The Poisson's ratio, mean nearest-neighbour distance and Young's modulus in the following table were computed in UPET 0.3.1 with PET-OMAD-S, for 11 crystals that contain niobium.

```
crystal	Poisson's ratio	mean nearest-neighbour distance (Å)	Young's modulus (GPa)
NbAlRu2 (Heusler)	0.2686	2.65	319
NbCoSb (half-Heusler)	0.3614	2.56	128
TaNbSi (P3m1)	0.3532	2.52	147
Nb6GaSb (P-4m2)	0.3169	2.64	172
TaNbBiAs (Imm2)	0.3067	2.67	166
Zr2TaNbN4 (Cm)	0.2635	2.20	377
Ta3Nb3Al2 (R32)	0.3362	2.65	151
TaNbC2 (Imm2)	0.3049	2.25	309
Nb2W3 (Fmmm)	0.3442	2.73	209
Ta3NbRu4Sb4 (P-43m)	0.3555	2.65	160
Na2Nb3TeS6 (P-62m)	0.3685	2.52	54
```

The Young's modulus ranges from 54 GPa for Na2Nb3TeS6 to 377 GPa for Zr2TaNbN4. Looking down the columns, the crystals with the higher Poisson's ratio usually have the lower Young's modulus. Nb2W3 and TaNbBiAs go against this. The Poisson's ratio of Nb2W3 is higher (0.3442 against 0.3067), but its Young's modulus is higher than that of TaNbBiAs (209 GPa against 166 GPa).